## Computed outward shift of the neighbours, maximum shift of a host atom and defect formation energy across point defects in crystals that contain tungsten

This table collects 14 point defects in crystals that contain tungsten. Their outward shift of the neighbours, maximum shift of a host atom and defect formation energy were calculated with the unnamed code at the PBEsol level.

```
crystal    crystal structure                                                     defect  mean outward shift of neighbours (Å)  max. shift of a host atom (Å)  defect formation energy (eV)
WSeS                       –                   S-on-W antisite, sheet, cell of 36 atoms                                  0.05                           0.20                          5.29
V4W3                  I4/mmm                  V vacancy (site 2 of 2), cell of 34 atoms                                 −0.06                           0.08                          3.54
WSi2                  P6_222                                W vacancy, cell of 26 atoms                                 −0.06                           0.12                          2.20
WSiGe                   Amm2  Ge vacancy (next to 2 Ge, 3 Si and 5 W), cell of 23 atoms                                 −0.06                           0.21                          1.93
WP2                     C2/m                          P-on-W antisite, cell of 36 atoms                                  0.05                           0.13                          1.77
WMo2Si6                 C222  Si vacancy (next to 2 Mo, 5 Si and 3 W), cell of 35 atoms                                 −0.06                           0.18                          1.60
Cu2WP2Cl2                  –                         P vacancy, sheet, cell of 27 atoms                                 −0.07                           0.77                          1.53
NbAl6W                P4/mmm  Al vacancy (next to 8 Al, 2 Nb and 2 W), cell of 31 atoms                                 −0.06                           0.15                          1.28
TiWSiGe                 Pmm2                         Ge-on-W antisite, cell of 32 atoms                                  0.02                           0.14                          0.82
Ti3W3Sb2                 R32                        Ti-on-Sb antisite, cell of 32 atoms                                 −0.04                           0.06                          0.68
W2C                     Pbcn                                C vacancy, cell of 23 atoms                                 −0.05                           0.06                          0.37
W2Mo               CdI2 type                         Mo-on-W antisite, cell of 27 atoms                                  0.00                           0.00                         −0.01
WMo8                  I4/mmm          W-on-Mo antisite (next to 8 Mo), cell of 27 atoms                                  0.00                           0.00                         −0.02
W3Mo2                 I4/mmm           Mo-on-W antisite (next to 8 W), cell of 25 atoms                                  0.00                           0.00                         −0.02
```

Of the crystals in the table, 4 contain molybdenum. Their mean defect formation energy is 0.39 eV, while the rest average 1.94 eV. There is a general trend in the table for the maximum shift of a host atom to be larger where the defect formation energy is higher. One exception is the V vacancy in V4W3. Its defect formation energy is higher than that of the P vacancy in Cu2WP2Cl2 (3.54 eV against 1.53 eV), yet its maximum shift of a host atom is smaller (0.08 Å against 0.77 Å). For the defect energies, the defects are neutral and atoms are taken from or returned to the pure elements.